For 6 crystals of space group R3m, the band gap, formation energy and lattice parameter a are given in the following table. The values were obtained from calculations with PBE+D4 in VASP 6.6.1.

| crystal | band gap (eV) | formation energy (eV/atom) | a (Å) |
|---|---|---|---|
| SiC | 1.95 | -0.33 | 3.07 |
| GaInS2 | 0.93 | -0.62 | 3.72 |
| GaSe | 0.77 | -0.54 | 3.76 |
| GaInSe2 | 0.32 | -0.48 | 3.89 |
| GaInSe3 | 0.33 | -0.51 | 3.93 |
| ZnCdSe2 | 0.68 | -0.59 | 4.15 |

In general, the band gap tends to be smaller where the lattice parameter a is larger. This is a tendency, not a strict rule. Not all crystals follow the trend, as ZnCdSe2 and GaInSe2 show. The lattice parameter a is larger for ZnCdSe2 (4.15 Å versus 3.89 Å), but the band gap of ZnCdSe2, 0.68 eV, is larger than that of GaInSe2, 0.32 eV. Of all crystals in the table, SiC has the largest band gap, 1.95 eV, while GaInSe2 has the smallest band gap, 0.32 eV.